I used VASP 6.6.1 with PBEsol to calculate the Debye temperature, mean nearest-neighbour distance and Young's modulus of 18 crystals that contain tellurium. The table collects the results. The column with the mean atomic mass is taken from the formula, not from the calculations.

| crystal | structure | elastic Debye temperature (K) | mean nearest-neighbour distance (Å) | Young's modulus (GPa) | mean atomic mass (u) |
|---|---|---|---|---|---|
| BiSbTe2S | Pm | 170.9 | 2.83 | 43.6 | 123.60 |
| Zn2CdTe2Se | I-4m2 | 208.6 | 2.59 | 54.5 | 96.22 |
| Cd5TeSeS3 | R3m | 190.9 | 2.57 | 42.3 | 86.48 |
| MgPbTeSe | Pmm2 | 201.0 | 2.80 | 54.4 | 109.52 |
| NaLiHgTe2 | P-4m2 | 156.7 | 2.90 | 30.4 | 97.14 |
| In2Ag2TeSe3 | C2 | 171.1 | 2.63 | 39.1 | 101.24 |
| Mg6Te4SeS | C2/m | 326.2 | 2.76 | 89.4 | 63.94 |
| NbAu3Te3Se | R3m | 162.0 | 2.59 | 47.0 | 143.20 |
| In3AgP2Te2 | P-4m2 | 206.0 | 2.63 | 52.9 | 96.18 |
| Sn4TeSe2S | Pmmm | 224.1 | 2.94 | 65.1 | 99.06 |
| Sr3CaTe4 | Pm-3m | 217.8 | 3.27 | 55.9 | 101.67 |
| K3NaTeSeO6 | P3 | 249.0 | 2.08 | 34.2 | 36.90 |
| Pb4TeSeS2 | C2/m | 208.2 | 3.00 | 75.1 | 137.44 |
| HgZnTe2 | P6_3mc | 166.2 | 2.68 | 45.3 | 130.29 |
| CdHgTeSe | P3m1 | 148.9 | 2.70 | 36.7 | 129.89 |
| HfPt2TeSe5 | Cm | 170.2 | 2.54 | 46.9 | 121.23 |
| ZnCoTe2 | P-3m1 | 244.9 | 2.62 | 84.2 | 94.88 |
| Zn2TeSe | I-42d | 245.9 | 2.50 | 68.1 | 84.33 |

The Young's modulus of Mg6Te4SeS, 89.4 GPa, is the highest in the table, and that of NaLiHgTe2, 30.4 GPa, is the lowest. Where the Debye temperature is higher, the Young's modulus tends to be higher too. The tendency does not hold for K3NaTeSeO6 and MgPbTeSe. The Debye temperature of K3NaTeSeO6 is higher (249.0 K against 201.0 K), but its Young's modulus (34.2 GPa) is lower than that of MgPbTeSe (54.4 GPa).